### Drude plasma energy, lattice parameter a and density of states near the Fermi level of crystals with the fcc structure

For 6 crystals with the fcc structure I calculated the Drude plasma energy, lattice parameter a and density of states near the Fermi level with PBE+D3(BJ), using VASP 6.6.1, and collected the results below.

| crystal | Drude plasma energy (eV) | a (Å) | DOS within 0.2 eV of the Fermi level (states/eV per atom) |
|---|---|---|---|
| Ca | 4.0 | 5.436 | 1.271 |
| Tl | 8.9 | 4.895 | 0.601 |
| Sn | 11.1 | 4.751 | 0.532 |
| Ag | 9.2 | 4.070 | 0.264 |
| Al | 12.4 | 3.981 | 0.392 |
| Cu | 9.1 | 3.568 | 0.295 |

Of all the crystals here, Ag has the lowest density of states near the Fermi level, 0.264 states/eV per atom, and Ca the highest, 1.271 states/eV per atom. On the whole, lattice parameter a goes up with density of states near the Fermi level: where the density of states near the Fermi level is higher, the lattice parameter a tends to be larger too. Compare Al and Ag: Al has a density of states near the Fermi level of 0.392 states/eV per atom and Ag one of 0.264 states/eV per atom, so Al has the higher density of states near the Fermi level. Its lattice parameter a is smaller, though: 3.981 Å for Al, 4.070 Å for Ag.